**Results for crystals that contain tellurium: density and volume per atom**

The following table gives calculated values for 17 crystals that contain tellurium: the density and volume per atom, obtained with PBE in VASP. The mean atomic mass in the table is fixed by the formula of each crystal, so no calculation is needed for it.

```
crystal    structure  density (g/cm³)  mean atomic mass (u)  volume per atom (Å³)
Be3Te2O       P6/mmm              4.1                    50                 20.08
Be4TeSe3        P2_1              4.4                    50                 18.69
Be3Te2S         Imm2              4.4                    52                 19.75
BeTe           I-43d              5.1                    68                 22.42
TeO             Fmmm              5.9                    72                 20.37
TeF        rock salt              5.9                    73                 20.60
ZnBe3Te4       P-4m2              5.1                    75                 24.38
Mg2CdTe3        P3m1              4.3                    91                 35.07
NaTe2           C2/m              4.5                    93                 33.89
In2Te2S       P4/mmm              5.0                   103                 34.56
BBiTe3        P4/mmm              6.6                   121                 30.32
Sn3Te     Cu3Au type              7.0                   121                 28.75
Hf3SnTe8       P-3m1              6.6                   140                 35.05
Hf2W2TeS       P-4m2             11.7                   147                 20.84
BiTe3           Cmcm              7.2                   148                 34.12
Bi4Te          Im-3m              8.5                   193                 37.68
Bi4Te          P-43m              7.9                   193                 40.47
```

The largest volume per atom belongs to Bi4Te (P-43m), at 40.47 Å³. The smallest volume per atom belongs to Be4TeSe3, at 18.69 Å³. On the whole, the volume per atom and the mean atomic mass rise together: where the volume per atom is larger, the mean atomic mass is mostly higher too. Not every pair follows the tendency. Mg2CdTe3 has the larger volume per atom (35.07 Å³, compared with 20.84 Å³ for Hf2W2TeS), yet its mean atomic mass is lower (91 u, compared with 147 u). TeF and Hf2W2TeS have nearly the same volume per atom (20.60 Å³ and 20.84 Å³), but clearly different values of mean atomic mass: 73 u and 147 u.